Table of minimum direct gaps for crystals of space group Pm

For 16 crystals of space group Pm, minimum direct gaps were calculated with HSE06 in VASP 6.6.1 and are tabulated below. Relaxation of the structures was done earlier with PBE. The mean atomic mass is not a calculated result but follows from the formula.

```
crystal      minimum direct gap (eV)  mean atomic mass (u)
Si7Sn                          0.623                 39.41
Ga3AlAs4                       1.241                 66.98
Li2SbH2Cl                      1.380                 28.85
GaIn2BN4                       1.442                 45.78
Y4Sc2GaInN8                    1.816                 46.38
ScIn2BN4                       1.887                 42.68
Si2GePbO8                      2.196                 38.67
TaVO5                          2.433                 44.56
TaNb2VO10                      3.104                 41.26
Ta2NbVO10                      3.121                 47.55
TiSnPb2O6                      3.130                 67.70
TaNbV2O10                      3.286                 38.27
ScAlGa2N4                      3.810                 33.43
ZrHf2Pb3O9                     3.944                 80.92
Si3Ge3N8                       4.715                 29.59
LaLu2YO6                       5.055                 67.38
```

The minimum direct gap and the mean atomic mass show no clear relation in this table. With 5.055 eV, LaLu2YO6 tops the table in minimum direct gap. At the bottom is Si7Sn, with 0.623 eV.